The following table contains the lattice parameter b and density of states near the Fermi level of 7 crystals of space group C2/m that contain platinum. All values are calculated, using LDA in Quantum ESPRESSO.

| crystal | b (Å) | DOS within 0.2 eV of the Fermi level (states/eV per atom) |
|---|---|---|
| Co2PdPtO4 | 2.783 | 0.164 |
| Hf4ZnPt | 3.209 | 0.620 |
| Zr4ZnPt | 3.295 | 0.700 |
| Nb4ZnPt | 3.678 | 0.867 |
| Ti4ZnPt | 3.091 | 0.872 |
| Sc4ZnPt | 3.231 | 1.454 |
| Ni6Pt | 2.532 | 1.617 |

The lattice parameter b and the density of states near the Fermi level do not appear to be related in any clear way here. The density of states near the Fermi level ranges from 0.164 states/eV per atom for Co2PdPtO4 to 1.617 states/eV per atom for Ni6Pt.